Crystals of space group R-3m: density and mean nearest-neighbour distance

The table lists density and mean nearest-neighbour distance for 11 crystals of space group R-3m. All values were calculated with LAK in VASP 6.6.1.

```
crystal,density (g/cm³),mean nearest-neighbour distance (Å)
HfSnO4,9.10,2.188
Zr2Nb2CN3,7.34,2.260
Zr5Al2C3,5.37,2.460
ScGaN2,5.56,2.185
GaInN2,7.83,2.209
IrRu,16.99,2.725
YInN2,6.88,2.406
ZrTiC2,5.71,2.258
CoNiO2,6.23,1.862
Si3Ge2,3.50,2.404
InCuO2,6.13,1.949
```

The mean nearest-neighbour distance and the density show no clear relation in this table.